## Summary of density of states near the Fermi level and mean nearest-neighbour distance in crystals that contain oxygen

Below are density of states near the Fermi level and mean nearest-neighbour distance of 8 crystals that contain oxygen, all computed with r2SCAN+rVV10 using the unnamed plane-wave code.

\begin{tabular}{lrr}
\hline
crystal & DOS within 0.2 eV of the Fermi level (states/eV per atom) & mean nearest-neighbour distance (Å) \\
\hline
In2CdSnO6 (P-6m2) & 0.09 & 2.06 \\
SrGeCO (P3m1) & 0.93 & 2.09 \\
SrCuSeO (Cmcm) & 0.22 & 2.17 \\
Sr2NbSnO6 (P4/mmm) & 0.35 & 2.19 \\
SrNiS2O (Cmcm) & 0.44 & 2.22 \\
Hf4C3O (Cmmm) & 0.21 & 2.28 \\
SrPbO3 (cubic perovskite) & 0.11 & 2.28 \\
SnSO (P4/nmm) & 0.40 & 2.37 \\
\hline
\end{tabular}

No clear link between the mean nearest-neighbour distance and the density of states near the Fermi level appears here. Of all entries, SnSO has the largest mean nearest-neighbour distance, at 2.37 Å, and In2CdSnO6 the smallest, at 2.06 Å.